This table collects calculated band gaps for 9 crystals with the wurtzite structure. The method throughout is LAK, and the program is VASP. The crystal structures were relaxed beforehand with PBE, a different method from the one used for the values here. The mean atomic mass is not a result of the calculations. It follows directly from the chemical formula.

```
crystal  band gap (eV)  mean atomic mass (u)
AlP               2.67                 28.98
ZnS               3.11                 48.72
CdAs              0.00                 93.67
SiGe              1.06                 50.36
InP               1.47                 72.90
ZnO               1.38                 40.69
SiSn              0.78                 73.40
SiC               3.18                 20.05
AlN               5.18                 20.49
```

The band gap ranges from 0.00 eV for CdAs to 5.18 eV for AlN. The mean atomic mass and the band gap tend to run in opposite directions here. Where the mean atomic mass is higher, the band gap is mostly smaller. Compare ZnS with AlP: the mean atomic mass of ZnS is higher (48.72 u against 28.98 u), while its band gap is larger (3.11 eV against 2.67 eV). This runs against the tendency.